## Formation energy, volume per atom and density in a set of crystals of space group P6_322

This table holds calculated formation energy, volume per atom and density for 19 crystals of space group P6_322. The method was PBEsol, run in VASP 6.6.1. Bear in mind that the mean atomic mass is not a computed value. The formula fixes it.

| crystal | formation energy (eV/atom) | volume per atom (Å³) | density (g/cm³) | mean atomic mass (u) |
|---|---|---|---|---|
| Ca2ZnTe3 | -1.0361 | 28.936 | 5.05 | 88 |
| BaFe2Se4 | -0.6412 | 28.361 | 4.72 | 81 |
| SnO2 | -1.3176 | 23.955 | 3.48 | 50 |
| MgNi2Te3 | -0.2524 | 20.138 | 7.21 | 87 |
| Zr3N | -1.0468 | 17.759 | 6.72 | 72 |
| NbAl5 | -0.2111 | 16.018 | 3.94 | 38 |
| Ta3CoS6 | -1.0953 | 15.996 | 8.24 | 79 |
| Nb3CoS6 | -1.1481 | 15.973 | 5.51 | 53 |
| Al5Mo | -0.2414 | 15.166 | 4.21 | 38 |
| Al5W | -0.1635 | 15.155 | 5.82 | 53 |
| Pt3N | 0.6490 | 13.437 | 18.51 | 150 |
| W3N | -0.1467 | 13.106 | 17.91 | 141 |
| Mo3N | -0.3128 | 12.925 | 9.70 | 75 |
| Cu5W | 0.3390 | 12.211 | 11.37 | 84 |
| Ni3P | -0.1848 | 11.925 | 7.21 | 52 |
| Nb3C2N | -0.8266 | 10.772 | 8.14 | 53 |
| Nb3CN2 | -1.1116 | 10.576 | 8.34 | 53 |
| Ni3N | -0.0709 | 9.504 | 8.30 | 48 |
| Ni3C | 0.0126 | 9.471 | 8.24 | 47 |

Here density and volume per atom mostly move in opposite directions. A higher density usually comes with a smaller volume per atom. Compare Pt3N and Ni3C. Pt3N has the higher density, 18.51 g/cm³ against 8.24 g/cm³. But its volume per atom, 13.437 Å³, is larger than the 9.471 Å³ of Ni3C. Density is mean atomic mass divided by volume per atom. For Pt3N the mean mass is 150 u, and for Ni3C it is 47 u. So Pt3N is denser, even with the larger volume per atom. The volume per atom ranges from 9.471 Å³ for Ni3C to 28.936 Å³ for Ca2ZnTe3. For the 3 crystals that contain carbon, the volume per atom averages 10.273 Å³. For all the others it averages 16.910 Å³.